Here are the calculated maximum atomic spin moment and density of 10 crystals of space group P-4m2 that contain nickel. Method: PBEsol, run in VASP 6.6.1.

```
crystal	max. spin moment of an atom (μB)	density (g/cm³)
MnFeNi3Cu3	3.46	8.85
MnCo2Ni4Ru	3.10	9.63
AlFeNi3Pd3	3.08	9.61
Ti2MnAl2FeNi2	0.50	6.44
Fe2Co2Ni7Cu	2.63	9.22
FeCoNi3Pt3	2.98	14.60
Mn3FeNi3Pt	3.12	10.29
TiFe2Co2Ni7	2.78	8.82
Fe3Ni3Pt2	2.80	12.63
Mn2NiCuBiSb	3.87	8.69
```

We see no clear link between the maximum atomic spin moment and the density here. FeCoNi3Pt3 has the highest density, at 14.60 g/cm³. Ti2MnAl2FeNi2 has the lowest density, at 6.44 g/cm³. Crystals that contain platinum (3 of them) average 12.51 g/cm³ in density, the rest 8.75 g/cm³. Compare TiFe2Co2Ni7 and Fe3Ni3Pt2. Their maximum atomic spin moment is almost the same, 2.78 μB and 2.80 μB, but the density differs: 8.82 g/cm³ against 12.63 g/cm³.

Calculations like these cannot tell whether each crystal can be made. Some of them exist only on paper.